For this table we took 14 crystals of four elements and ran PBEsol+DMFT calculations in w2dynamics to get their maximum instantaneous d-shell moment, quasiparticle mass enhancement and Sommerfeld coefficient. The geometries came from an earlier relaxation with r2SCAN. DMFT describes the paramagnet at 600 K.

```
crystal             max. instantaneous moment of a d shell (μB)  mass enhancement  Sommerfeld coefficient γ (mJ/(K²·mol of atoms))
K2HfRuO6 (Fm-3m)                                           1.99             1.970                                              3.3
Ti2Pd3MoGe3 (Amm2)                                         1.84             1.249                                              2.3
ZrV2CN2 (Imm2)                                             1.82             1.504                                              2.1
Ta2WMoC4 (Pmm2)                                            1.71             1.015                                              1.3
ZrMo2CN2 (Imm2)                                            1.74             1.164                                              1.1
Sr2Ni2S5O (Amm2)                                           1.07             1.183                                              1.1
Ta2Nb2CN (P3m1)                                            1.69             1.052                                              1.1
Ta2NbWSi4 (Pmm2)                                           1.72             1.023                                              1.1
TaNb2WC2 (P3m1)                                            1.69             1.045                                              1.0
Nb4AlSiN2 (P-6m2)                                          1.69             1.092                                              0.8
NiCuAu2Sn4 (C2/m)                                          0.95             1.056                                              0.8
ZrTaMoSi6 (P2)                                             1.72             1.027                                              0.8
CuAuPdSn2 (P3m1)                                           0.68             1.005                                              0.8
CoNi2RuSi8 (R-3m)                                          1.34             1.057                                              0.6
```

When we lined up Sommerfeld coefficient against maximum instantaneous d-shell moment, the crystals with a larger Sommerfeld coefficient mostly had a larger maximum instantaneous d-shell moment too, though not in every case. Take Sr2Ni2S5O and ZrTaMoSi6. Sr2Ni2S5O had a larger Sommerfeld coefficient (1.1 mJ/(K²·mol of atoms) vs. 0.8 mJ/(K²·mol of atoms)) but a smaller maximum instantaneous d-shell moment (1.07 μB vs. 1.72 μB), which went against the trend. For maximum instantaneous d-shell moment, the range ran from 0.68 μB for CuAuPdSn2 up to 1.99 μB for K2HfRuO6.